All 10 point defects in crystals that contain molybdenum in the table were run through VASP 6.6.1 with PBE+D3(BJ) to obtain their maximum shift of a host atom and maximum atomic spin moment.

```json
[
  {"crystal": "VMoS4", "crystal structure": "P-6m2", "defect": "S vacancy (next to 3 V), cell of 23 atoms", "max. shift of a host atom (Å)": 0.52, "max. spin moment of an atom (μB)": 0.000},
  {"crystal": "TiMoTeS3", "crystal structure": "P3m1", "defect": "S vacancy (site 2 of 3), cell of 23 atoms", "max. shift of a host atom (Å)": 0.77, "max. spin moment of an atom (μB)": 0.000},
  {"crystal": "WMoSeS3", "crystal structure": "Cm", "defect": "Mo vacancy, cell of 35 atoms", "max. shift of a host atom (Å)": 0.12, "max. spin moment of an atom (μB)": 0.001},
  {"crystal": "WMoTe4", "crystal structure": "P-6m2", "defect": "Te interstitial, cell of 25 atoms", "max. shift of a host atom (Å)": 0.41, "max. spin moment of an atom (μB)": 0.011},
  {"crystal": "W3MoSe7S", "crystal structure": "P3m1", "defect": "Se-on-W antisite (site 2 of 3), cell of 36 atoms", "max. shift of a host atom (Å)": 0.20, "max. spin moment of an atom (μB)": 0.023},
  {"crystal": "WMoTeSe3", "crystal structure": "P3m1", "defect": "Se-on-W antisite (next to 6 Se), cell of 36 atoms", "max. shift of a host atom (Å)": 0.20, "max. spin moment of an atom (μB)": 0.027},
  {"crystal": "WMo3Se2S6", "crystal structure": "P-6m2", "defect": "S-on-Mo antisite (site 2 of 2), cell of 36 atoms", "max. shift of a host atom (Å)": 0.09, "max. spin moment of an atom (μB)": 0.031},
  {"crystal": "W2Mo2Se7S", "crystal structure": "P3m1", "defect": "Se-on-Mo antisite (site 2 of 2), cell of 36 atoms", "max. shift of a host atom (Å)": 0.20, "max. spin moment of an atom (μB)": 0.033},
  {"crystal": "WMoSe3S", "crystal structure": "P3m1", "defect": "Se-on-W antisite, −2% biaxial strain in the (0001) plane, cell of 24 atoms", "max. shift of a host atom (Å)": 0.15, "max. spin moment of an atom (μB)": 0.037},
  {"crystal": "VWMo2Se8", "crystal structure": "P-6m2", "defect": "Mo vacancy, cell of 35 atoms", "max. shift of a host atom (Å)": 0.05, "max. spin moment of an atom (μB)": 0.795}
]
```

On the whole, maximum atomic spin moment and maximum shift of a host atom move in opposite directions. Where the maximum atomic spin moment is larger, the maximum shift of a host atom is mostly smaller. An exception is the Se-on-W antisite in WMoTeSe3 against the Mo vacancy in WMoSeS3. Its maximum atomic spin moment is larger (0.027 μB against 0.001 μB), yet its maximum shift of a host atom is larger (0.20 Å against 0.12 Å). One more exception: the Se-on-W antisite in WMoSe3S has a larger maximum atomic spin moment than the S-on-Mo antisite in WMo3Se2S6 (0.037 μB against 0.031 μB), and yet its maximum shift of a host atom of 0.15 Å is larger than the S-on-Mo antisite in WMo3Se2S6's 0.09 Å. Among the 7 crystals that contain sulfur, the mean maximum atomic spin moment comes to 0.018 μB, while the others have a mean of 0.278 μB.